**Computed values of volume per atom, density of states near the Fermi level and density in crystals that contain tantalum**

The workflow computed volume per atom, density of states near the Fermi level and density for 9 crystals that contain tantalum. It used LDA as the method and Quantum ESPRESSO as the program. The results are collected in the following table. Unlike the other values, the mean atomic mass requires no calculation. The formula determines it.

```
crystal            mean atomic mass (u)  volume per atom (Å³)  DOS within 0.2 eV of the Fermi level (states/eV per atom)  density (g/cm³)
TaMoTeS3 (P3m1)                   83.45                18.831                                                       0.63            7.359
TaAl2Cu (P4/mmm)                  74.61                14.151                                                       0.25            8.755
TaSi2 (Cmcm)                      79.04                14.455                                                       0.41            9.080
ZrTaN2 (P-6m2)                    75.05                10.821                                                       0.35           11.516
HfTiTaN3 (P3m1)                   74.89                10.183                                                       0.36           12.212
Ta4NbC5 (R-3m)                    87.68                10.767                                                       0.34           13.521
Ta3AlRu2 (P4/mmm)                128.66                15.614                                                       0.70           13.683
Ta2WN3 (P-6)                      97.96                10.852                                                       0.36           14.990
TaPd (P4/nmm)                    143.69                15.749                                                       0.56           15.149
```

- Of all crystals in the table, Ta3AlRu2 has the highest density of states near the Fermi level, with 0.70 states/eV per atom. TaAl2Cu has the lowest, with 0.25 states/eV per atom.
- The volume per atom and the density of states near the Fermi level mostly rise together. Where the volume per atom is larger, the density of states near the Fermi level is usually higher too.
- Compare TaAl2Cu with HfTiTaN3. The volume per atom is 14.151 Å³ for TaAl2Cu and 10.183 Å³ for HfTiTaN3, so it is larger for TaAl2Cu. The density of states near the Fermi level is 0.25 states/eV per atom for TaAl2Cu and 0.36 states/eV per atom for HfTiTaN3, which is lower for TaAl2Cu.